Listed below are 10 crystals of space group Pm together with their formation energy and density. Each value is the result of a PBE+D3(BJ) calculation performed in GPAW.

| crystal | formation energy (eV/atom) | density (g/cm³) |
|---|---|---|
| W3MoTe7Se | -0.161 | 9.40 |
| W4As3Te2Br3 | 0.025 | 9.25 |
| W2Mo2Te5SeS2 | -0.401 | 8.46 |
| TaReMo2Te4S4 | -0.600 | 8.15 |
| TiPtTe3S | -0.635 | 7.87 |
| ZrHfSe6 | -1.064 | 6.74 |
| Bi4Sb4Te3Se3S6 | -0.286 | 6.53 |
| Nb3MoSe3S5 | -1.011 | 5.56 |
| HfSn3SeS7 | -0.773 | 5.10 |
| Nb3SnSe2S6 | -0.827 | 5.07 |

Crystals with a higher formation energy tend to have a higher density as well, although the relation is not strict. The tendency does not hold for HfSn3SeS7 and ZrHfSe6: with -0.773 eV/atom the formation energy of HfSn3SeS7 is higher than the -1.064 eV/atom of ZrHfSe6, while the density of HfSn3SeS7, 5.10 g/cm³, is lower than that of ZrHfSe6, 6.74 g/cm³. Of the crystals in the table, W3MoTe7Se has the highest density at 9.40 g/cm³, and Nb3SnSe2S6 the lowest at 5.07 g/cm³.

Calculations of this kind do not establish whether all of these crystals can be synthesised, and some of them exist only on paper.